Computed minimum direct gaps of crystals that contain sulfur

Below are the minimum direct gaps of 11 crystals that contain sulfur. These were computed, not measured. We used HSE06 as run in VASP. The crystal structures had been relaxed with LDA before these calculations. The mean atomic mass came from the formula alone, not from the calculations.

```
crystal           minimum direct gap (eV)  mean atomic mass (u)
Mg5SeS4 (I4/mmm)                    3.743                 32.87
Y2SO2 (P-3m1)                       4.482                 48.37
Pb4Se3S (Imm2)                      1.564                137.22
AlCdS2Cl (P2/m)                     2.784                 47.79
Cd2TeS (P3m1)                       0.984                 96.12
RbNa5S6 (Amm2)                      2.930                 32.73
La2SO2 (P-3m1)                      4.568                 68.38
FeS2 (Pa-3)                         1.734                 39.99
NaAlSeS (R3m)                       2.061                 40.25
MgCdSeS (R3m)                       2.863                 61.94
FeRuS4 (P2/m)                       2.287                 47.53
```

The largest minimum direct gap belonged to La2SO2. It came to 4.568 eV. The smallest belonged to Cd2TeS, at 0.984 eV. Knowing the minimum direct gap did not help to predict the mean atomic mass here. The two were not clearly related.

A calculation of this kind says nothing on whether a crystal can be made. Some of these are known only on paper.